# Calculated mean nearest-neighbour distance, minimum direct gap and density for crystals that contain niobium

For 7 crystals that contain niobium, the mean nearest-neighbour distance, minimum direct gap and density were calculated with PBEsol using VASP 6.6.1, and the results are collected below.

```
crystal,structure,mean nearest-neighbour distance (Å),minimum direct gap (eV),density (g/cm³)
Lu2TaNbO8,C2,1.9534,3.8,8.862
LuYTaNbO8,P2,1.9692,3.8,7.746
LaScTaNbO8,P2,1.9703,3.6,6.443
Sr3Nb2O8,R-3m,1.9817,4.3,4.767
NbBiO4,P-1,1.9843,2.6,7.532
YbNb2O6,P4/mmm,2.0194,2.0,6.420
CsScNb2O7,P4/mmm,2.0786,1.4,4.851
```

Looking at the density, Sr3Nb2O8 is at the low end of the table with 4.767 g/cm³ and Lu2TaNbO8 at the high end with 8.862 g/cm³. A larger mean nearest-neighbour distance tends to come with a lower density in this table.

It does not hold for YbNb2O6 and Sr3Nb2O8. Here the crystal with the larger mean nearest-neighbour distance, YbNb2O6 (2.0194 Å against 1.9817 Å), is also the one whose density is higher (6.420 g/cm³ against 4.767 g/cm³). Sr3Nb2O8 and NbBiO4 have nearly the same mean nearest-neighbour distance (1.9817 Å and 1.9843 Å) but clearly different densities (4.767 g/cm³ and 7.532 g/cm³). Splitting the table helps here: 3 crystals contain tantalum, with a mean density of 7.684 g/cm³, against 5.893 g/cm³ for the others.